### Calculated densities of states near the Fermi level: crystals that contain nitrogen

Calculations with PBEsol in Quantum ESPRESSO 7.5 gave densities of states near the Fermi level for 10 crystals that contain nitrogen. The table collects the results. The column of mean atomic mass needs no calculation. The formula fixes it.

| crystal | structure | mean atomic mass (u) | DOS within 0.2 eV of the Fermi level (states/eV per atom) |
|---|---|---|---|
| Ag3IrN | Pm-3m | 105.97 | 0.73 |
| Nb2VN3 | I4/mmm | 46.46 | 0.62 |
| Cr2CN | P-6m2 | 32.50 | 0.46 |
| Sb4N5 | I4/m | 61.90 | 0.27 |
| HgSnN2 | P3m1 | 86.83 | 0.25 |
| Ga3SbN4 | Amm2 | 48.37 | 0.23 |
| Ga3Sb2AsN2 | Cm | 69.45 | 0.21 |
| GaIn3As2N2 | Pmm2 | 74.01 | 0.21 |
| Hf4C3N | Pm-3m | 95.50 | 0.18 |
| Al2B2SbN3 | Amm2 | 29.92 | 0.17 |

No clear link between the density of states near the Fermi level and the mean atomic mass appears in these data. Crystals that contain antimony number 4. Their density of states near the Fermi level averages 0.22 states/eV per atom. The rest average 0.41 states/eV per atom.